# Results for crystals that contain chromium: maximum atomic spin moment, density of states near the Fermi level and degree of spin polarisation near the Fermi level

Below are 19 crystals that contain chromium. Their maximum atomic spin moment, density of states near the Fermi level and degree of spin polarisation near the Fermi level come from calculations with r2SCAN, run in the unnamed code. Before these calculations, each structure had been relaxed with PBE. The mean atomic mass follows from the formula alone. No calculation of the crystal is needed for it.

```
crystal     structure  max. spin moment of an atom (μB)  mean atomic mass (u)  DOS within 0.2 eV of the Fermi level (states/eV per atom)  degree of spin polarisation (%)
CrCd2FePt2        R3m                             3.618                120.47                                                        0.6                              1.6
Cr3FeC4          Pmmm                             2.177                 32.48                                                        0.5                              3.2
Nb4CrN5          C2/m                             2.329                 49.37                                                        0.4                              4.7
Cr6FeNi          Pm-3                             2.172                 53.31                                                        1.1                              6.3
Cr3Fe3Ge2       P-6m2                             2.501                 58.60                                                        0.6                             14.2
CrAlCuSb         P2_1                             2.888                 66.07                                                        0.5                             15.6
CrSb2          I4/mcm                             3.252                 98.51                                                        0.6                             19.3
CrCoAs          P-62m                             3.105                 61.95                                                        0.5                             23.3
CrCoSi2          P2_1                             0.844                 41.77                                                        0.5                             32.8
Cr3NiC4          Pmmm                             1.811                 32.84                                                        0.4                             42.2
CrFeAs          P-62m                             2.892                 60.92                                                        0.9                             42.6
Cr2FeAuO4        C2/m                             2.905                 52.60                                                        0.1                             47.4
ZrVCr4C4         C2/m                             1.478                 39.82                                                        0.7                             47.6
HfVCr4C4         C2/m                             1.440                 48.55                                                        0.7                             50.4
NbCr3C4          Pmmm                             2.059                 37.12                                                        0.5                             60.8
MnCrAlSb         P2_1                             2.936                 63.92                                                        0.6                             67.8
CrCuAs          P-62m                             3.675                 63.49                                                        0.3                             98.0
CrCo2Si       Heusler                             2.073                 49.49                                                        0.5                             99.9
VCrO3             R3c                             2.283                 30.19                                                        0.3                            100.0
```

On the whole, a larger maximum atomic spin moment goes with a higher mean atomic mass in this table. A few crystals may not follow this. Not every pair fits. Compare VCrO3 (maximum atomic spin moment 2.283 μB, mean atomic mass 30.19 u) with HfVCr4C4 (maximum atomic spin moment 1.440 μB, mean atomic mass 48.55 u). The maximum atomic spin moment is larger for VCrO3, and yet the mean atomic mass is lower.

Of all the crystals here, CrCuAs has the largest maximum atomic spin moment, with 3.675 μB. The smallest maximum atomic spin moment is found for CrCoSi2, with 0.844 μB. Averaged over the 3 crystals that contain arsenic, the maximum atomic spin moment is 3.224 μB. Averaged over all other crystals, it is 2.298 μB. CrCd2FePt2 has a maximum atomic spin moment of 3.618 μB and CrCuAs one of 3.675 μB, so the two are nearly equal in this respect. Their mean atomic mass tells a different story: 120.47 u for CrCd2FePt2, 63.49 u for CrCuAs.